Calculated maximum gap near the Fermi level, change in volume per atom and distance to the site's neighbours across point defects in crystals that contain germanium

Using r2SCAN+D3(BJ) in the unnamed plane-wave code, we calculated the maximum gap near the Fermi level, change in volume per atom and distance to the site's neighbours of 16 point defects in crystals that contain germanium, and the results are listed below.

```
crystal    crystal structure                      defect  max. gap near the Fermi level (eV)  change in volume (%)  mean distance to neighbours (Å)
ZrGeTe4               Cmc2_1  Bi-doped, cell of 36 atoms                               0.277                 -0.54                             3.02
Ge                   diamond  Ta-doped, cell of 32 atoms                               0.352                  1.14                             2.52
ZnCu2GeS4             Pmn2_1                      25% Ga                               0.575                  1.11                             2.29
GeSe2                  I-42d  Si-doped, cell of 48 atoms                               1.847                 -0.31                             2.28
ZnGeN2                Pna2_1  Si-doped, cell of 32 atoms                               0.707                  4.52                             2.25
MgGeO3                   R-3   S-doped, cell of 40 atoms                               3.896                  3.83                             2.24
Hf3Ge3N8                Imm2   C-doped, cell of 28 atoms                               0.612                  1.36                             2.15
MgGeN2                Pna2_1  In-doped, cell of 32 atoms                               2.884                  2.76                             2.10
GeO2                P4_12_12  In-doped, cell of 24 atoms                               2.025                 -4.00                             2.09
Si2GeN4                 Imma   C-doped, cell of 28 atoms                               1.051                  1.18                             1.94
SiGeSn2O8               Imm2  Al-doped, cell of 48 atoms                               2.854                 -1.72                             1.91
Mg2SiGeN4               P2_1  Al-doped, cell of 32 atoms                               3.722                  0.25                             1.91
Si7GeC8                  R3m                     12.5% N                               1.086                 -0.69                             1.91
Ge3N4                  I-43d                     3.12% C                               1.763                  0.55                             1.90
BaGeB2O6                 R-3                      25% Al                               3.993                  4.20                             1.77
GeN2                    Pa-3   B-doped, cell of 24 atoms                               1.834                  3.06                             1.41
```

No clear pattern connects maximum gap near the Fermi level with change in volume per atom across the table. For change in volume per atom, the extremes are Si-doped ZnGeN2 (4.52 %), with the largest value, and In-doped GeO2 (-4.00 %), with the smallest value. The maximum gap near the Fermi level of In-doped MgGeN2 is 2.884 eV, almost the same as the 2.854 eV of Al-doped SiGeSn2O8. Their change in volume per atom values are clearly apart, though, at 2.76 % and -1.72 %.